Here we look at 11 crystals of space group R3m. Their band gaps were calculated with TPSS in VASP and are given in the table. We took the crystal structures as relaxed beforehand with LDA. The mean atomic mass in the table is not a result of the calculations. It follows directly from the formula.

| crystal | band gap (eV) | mean atomic mass (u) |
|---|---|---|
| ScZnAlO4 | 3.401 | 29 |
| ZnAlInO4 | 2.006 | 39 |
| Sc2GaIn2N5 | 1.867 | 46 |
| InGaZnO4 | 1.407 | 45 |
| MgPbS2 | 1.268 | 74 |
| Si3Ge5 | 0.291 | 56 |
| Pb2SeS | 0.196 | 131 |
| Hg2AsBr | 0.000 | 139 |
| GePb5C4 | 0.000 | 116 |
| Hg2TeS | 0.000 | 140 |
| Cd2AsBr | 0.000 | 95 |

On the whole, the mean atomic mass goes down as the band gap goes up: where the band gap is larger, the mean atomic mass tends to be lower. Not every pair fits. Pb2SeS has a band gap of 0.196 eV and Cd2AsBr one of 0.000 eV, so the band gap of Pb2SeS is larger, but the mean atomic mass of Pb2SeS is higher: 131 u, compared with 95 u for Cd2AsBr. The 3 crystals that contain oxygen have a mean band gap of 2.271 eV, the others one of 0.453 eV.